## Calculated density of states near the Fermi level, work function and surface energy of films with (100) faces

Using SIESTA, we computed the density of states near the Fermi level, work function and surface energy of 12 films with (100) faces at the PBEsol level. The results are listed in the table.

```
crystal         crystal structure    film  DOS within 0.2 eV of the Fermi level (states/eV per atom)  work function (eV)  surface energy (J/m²)
CoNi4(100)                   C2/m   7.1 Å                                                       1.41                 4.7                   3.01
CaCo2Si2(100)              I4/mmm   7.7 Å                                                       0.61                 3.8                   2.14
HfGaNi2As(100)               I4mm   3.8 Å                                                       0.60                 3.9                   1.72
TiNiSi2(100)               Pmn2_1   3.8 Å                                                       0.58                 4.4                   1.83
CoNiSi2(100)                 P2_1   8.8 Å                                                       0.56                 4.9                   2.52
Si3GeC2(100)                 Imm2   4.8 Å                                                       0.52                 5.1                   1.92
BaFe2S2O(100)                Pmmn   7.7 Å                                                       0.45                 3.3                   0.60
CoNiSi4(100)               P4/nmm   7.5 Å                                                       0.41                 4.9                   1.82
ZrAl3(100)                 I4/mmm  10.0 Å                                                       0.41                 4.0                   1.93
Al3NiPtRh(100)               Amm2   8.5 Å                                                       0.38                 4.7                   1.65
InAgBi(100)                  Imm2   8.0 Å                                                       0.36                 3.9                   0.53
AlCuAg(100)                  I4mm   7.8 Å                                                       0.30                 3.9                   1.70
```

A higher density of states near the Fermi level is, for most of the crystals, accompanied by a higher surface energy. This trend is not without exceptions. HfGaNi2As(100) has a higher density of states near the Fermi level than ZrAl3(100) (0.60 states/eV per atom against 0.41 states/eV per atom), yet its surface energy is lower (1.72 J/m² against 1.93 J/m²). Of all entries, the density of states near the Fermi level is highest for CoNi4(100), at 1.41 states/eV per atom, and lowest for AlCuAg(100), at 0.30 states/eV per atom. For the 4 crystals that contain cobalt, we obtain a mean density of states near the Fermi level of 0.75 states/eV per atom, while the rest average 0.45 states/eV per atom.